## Crystals that contain lithium: elastic constant C44, elastic constant C11 and formation energy

The table below lists the elastic constant C44, elastic constant C11 and formation energy of 17 crystals that contain lithium. All values were calculated with PET-OMat-S in UPET.

\begin{tabular}{lrrr}
\hline
crystal & C44 (GPa) & C11 (GPa) & formation energy (eV/atom) \\
\hline
LiRuP (P-62m) & 77.2 & 297 & -0.62 \\
Li2MgMnPd4 (R-3m) & 29.9 & 153 & -0.50 \\
LiCu4S4 (P-3m1) & 6.6 & 124 & -0.39 \\
LiCd2Ru (Heusler) & 56.9 & 102 & 0.08 \\
LiIn2Rh (Heusler) & 58.5 & 102 & -0.42 \\
LiAg2 (P-3m1) & 16.1 & 98 & -0.13 \\
LiAlS2 (R3m) & 13.3 & 88 & -1.16 \\
Li4InAuGe2 (R-3m) & 5.7 & 84 & -0.32 \\
LiAlSn2P4 (I-4) & 38.6 & 78 & -0.30 \\
LiMnBe3Au3 (R3) & 33.9 & 62 & -0.12 \\
LiMgAuSn (F-43m) & 32.7 & 55 & -0.40 \\
LiLaAg (P-6m2) & 14.9 & 54 & -0.15 \\
Li6ZnAg (R-3m) & 6.9 & 42 & -0.14 \\
Li2InPb (P6\_3/mmc) & 7.0 & 42 & -0.14 \\
Li6VBr2Cl6 (Fm-3m) & 16.6 & 40 & -1.75 \\
LiAu (CsCl type) & 37.5 & 30 & -0.55 \\
Li3CrS4 (P-43m) & 1.9 & 28 & -0.95 \\
\hline
\end{tabular}

No clear trend connects the formation energy with the elastic constant C11 here. The mean formation energy is −0.83 eV/atom for the 3 crystals that contain sulfur. It is −0.39 eV/atom for all other crystals in the table.